# Net spin moment per atom and density of states near the Fermi level across a set of films that contain tin

The table below lists the calculated net spin moment per atom and density of states near the Fermi level of 12 films that contain tin, obtained with r2SCAN in VASP. The geometries were taken from an earlier relaxation carried out with PBEsol.

| crystal | crystal structure | film | net moment per atom (μB) | DOS within 0.2 eV of the Fermi level (states/eV per atom) |
|---|---|---|---|---|
| FeRu2Sn(110) | Heusler | 4.3 Å | 1.2 | 1.04 |
| Mn3Sn(0001) | P6_3/mmc | 8.5 Å | 2.4 | 0.87 |
| Ti6SnPb(0001) | – | 10 Å, Sn at the surface | 0.3 | 0.87 |
| VRh2Sn(100) | I4/mmm | 4.0 Å | 0.1 | 0.80 |
| VGeSn(010) | Fdd2 | 4.5 Å | 0.1 | 0.65 |
| CaMnSn(100) | P4/nmm | 11.1 Å | 1.4 | 0.64 |
| CoPdSn2(10-10) | P-3m1 | 3.4 Å | 0.4 | 0.62 |
| MnSn2(101) | I4/mcm | 6.2 Å | 1.0 | 0.59 |
| MnRh2Sn(110) | Heusler | 4.4 Å | 1.2 | 0.56 |
| FeSn2(101) | I4/mcm | 10.2 Å | 0.7 | 0.52 |
| MnNi2Sn(110) | Heusler | 6.3 Å | 1.2 | 0.46 |
| MnCu2Sn(001) | Cmcm | 6.5 Å | 1.0 | 0.39 |

With a density of states near the Fermi level of 0.65 states/eV per atom for VGeSn(010) and 0.64 states/eV per atom for CaMnSn(100), the two are almost alike in this respect, but their net spin moment per atom is quite different: 0.1 μB against 1.4 μB. We find no consistent pattern linking the density of states near the Fermi level to the net spin moment per atom in this table. Of the crystals in the table, 6 contain manganese. Their mean net spin moment per atom is 1.4 μB, against 0.5 μB for the others.